### Calculated density of states near the Fermi level and Fermi velocity of crystals of the NiAs type

We calculated the density of states near the Fermi level and Fermi velocity of 15 crystals of the NiAs type. The method was PBEsol, and the program was FLEUR MaX-R8.1. The results are in the table. A prior relaxation with r2SCAN supplied the crystal structures. No calculation was needed for the mean atomic mass. The formula fixed it.

| crystal | mean atomic mass (u) | DOS within 0.2 eV of the Fermi level (states/eV per atom) | mean Fermi velocity (×10⁵ m/s) |
|---|---|---|---|
| TiS | 40.0 | 0.64 | 2.7 |
| TiSn | 83.3 | 0.64 | 2.9 |
| NiS | 45.4 | 0.65 | 3.6 |
| NiSe | 68.8 | 0.63 | 4.4 |
| NbSe | 85.9 | 0.76 | 4.8 |
| NiTe | 93.1 | 0.61 | 4.9 |
| MnSb | 88.3 | 0.56 | 5.0 |
| YSb | 105.3 | 0.20 | 5.0 |
| ZnTe | 96.5 | 0.31 | 5.2 |
| GaP | 50.3 | 0.37 | 7.3 |
| InBi | 161.9 | 0.58 | 8.1 |
| BP | 20.9 | 0.27 | 10.6 |
| SiGe | 50.4 | 0.37 | 11.1 |
| CuSn | 91.1 | 0.32 | 11.2 |
| AgSn | 113.3 | 0.37 | 11.4 |

We saw a tendency in the table. Where the density of states near the Fermi level was higher, the Fermi velocity was mostly lower. SiGe went against this. Its density of states near the Fermi level was higher than that of YSb (0.37 states/eV per atom against 0.20 states/eV per atom). Yet its Fermi velocity was higher: 11.1 ×10⁵ m/s against 5.0 ×10⁵ m/s.

The series NiS 3.6 ×10⁵ m/s, NiSe 4.4 ×10⁵ m/s, NiTe 4.9 ×10⁵ m/s replaced one element by the next in its group. Each step raised the Fermi velocity. AgSn had the highest Fermi velocity in the table, 11.4 ×10⁵ m/s. TiS had the lowest, 2.7 ×10⁵ m/s. The mean Fermi velocity was 4.3 ×10⁵ m/s for the 3 crystals that contain nickel. It was 7.1 ×10⁵ m/s for all other crystals.